### Shear modulus, volume per atom and density of crystals that contain titanium: calculated values

Using UPET 0.3.1 with PET-MAD-S 1.6, I calculated the shear modulus, volume per atom and density of 10 crystals that contain titanium, and these are the values.

```
crystal	structure	shear modulus (GPa)	volume per atom (Å³)	density (g/cm³)
TiSi	rock salt	40	16.2	3.90
Ti2Al12WMo	I4/mmm	89	15.1	4.81
Ti6NbN7	R-3m	145	9.7	5.84
Zr2TiTaSi4	Pm	95	16.2	6.71
ZrHfTiRuN4	P2/m	125	10.7	9.22
ZrHf2Ti2N5	I4/mmm	136	11.0	9.23
TiTa2Nb3N6	Cm	119	10.6	10.10
TiW3Ge8	Pm	102	15.8	10.32
HfTi2TaN4	Pmm2	193	10.2	10.36
TiTa5C6	Cmmm	153	11.0	12.94
```

At the top of the range in shear modulus is HfTi2TaN4 with 193 GPa, at the bottom TiSi with 40 GPa. As a tendency, the crystals whose volume per atom is larger have a lower shear modulus. An exception to this tendency: TiTa5C6 has a volume per atom of 11.0 Å³, above the 10.6 Å³ of TiTa2Nb3N6, but its shear modulus (153 GPa) is higher than that of TiTa2Nb3N6 (119 GPa).